# Formation energy and volume per atom in a set of crystals of three elements

Using the unnamed code with RPBE, the formation energy and volume per atom of 14 crystals of three elements were calculated, and they are listed in the following table. The mean atomic mass was not calculated with the method above. It follows from the chemical formula.

| crystal | structure | formation energy (eV/atom) | volume per atom (Å³) | mean atomic mass (u) |
|---|---|---|---|---|
| MgHfO3 | I4/mcm | −2.643 | 12.8 | 50 |
| TiMoN2 | P-6m2 | −0.732 | 10.0 | 43 |
| CuRh2Mo2 | I4mm | −0.052 | 14.6 | 92 |
| TaMnZn | Ama2 | −0.006 | 14.4 | 100 |
| Li8S3O | Pm-3m | −1.332 | 14.1 | 14 |
| ZrMoN2 | P-6m2 | −0.653 | 11.2 | 54 |
| Li8Se3O | Pm-3m | −1.239 | 16.0 | 26 |
| FeNi2Ir3 | P3m1 | 0.067 | 13.1 | 125 |
| Ni2CuIr3 | P3m1 | 0.092 | 13.5 | 126 |
| CuAg2Mo2 | I4mm | 0.418 | 16.0 | 94 |
| CuPt2Mo2 | I4mm | −0.163 | 15.0 | 129 |
| Zn4SeS3 | P3m1 | −0.746 | 21.8 | 55 |
| ZrTiH2 | Pmmm | −0.310 | 11.8 | 35 |
| Ni2AgIr3 | P3m1 | 0.180 | 14.3 | 134 |

For these crystals, knowing the mean atomic mass says little about the volume per atom. Zn4SeS3 has the largest volume per atom in the table, 21.8 Å³, and TiMoN2 has the smallest, 10.0 Å³. A similar mean atomic mass does not mean a similar volume per atom here: ZrMoN2 and Zn4SeS3 have 54 u and 55 u, but 11.2 Å³ and 21.8 Å³.